Calculated Poisson's ratio and formation energy of crystals that contain oxygen

This table holds 14 crystals that contain oxygen. For each one it gives the Poisson's ratio and formation energy, as calculated with MACE-MPA-0 in MACE.

\begin{tabular}{lrrr}
\hline
crystal & structure & Poisson's ratio & formation energy (eV/atom) \\
\hline
K2NbBiO6 & Fm-3m & 0.218 & -1.9182 \\
HfSiN2O & Cm & 0.246 & -1.8771 \\
Sr3Ti2SnO9 & P-3m1 & 0.252 & -2.9752 \\
HfSiGeSnO8 & Cmm2 & 0.270 & -2.4268 \\
BaCaZr2O6 & Fm-3m & 0.271 & -3.2980 \\
NaNbO3 & cubic perovskite & 0.273 & -2.5550 \\
Mg4Ta2O9 & P3c1 & 0.275 & -2.9687 \\
Ba3CdO4 & Pm-3m & 0.279 & -2.1385 \\
TaSO & Cmmm & 0.302 & -1.7899 \\
BaNb2PbO6 & P4mm & 0.335 & -2.4840 \\
Ga2CdO4 & R3m & 0.357 & -1.7218 \\
LiTiO3 & P4mm & 0.371 & -2.4042 \\
ZrHfTiGeO8 & P2 & 0.375 & -3.0103 \\
Zn2CuO3 & I-4m2 & 0.400 & -1.1933 \\
\hline
\end{tabular}

The Poisson's ratio ranges from 0.218 for K2NbBiO6 to 0.400 for Zn2CuO3. We see no clear link between the formation energy and the Poisson's ratio in these data.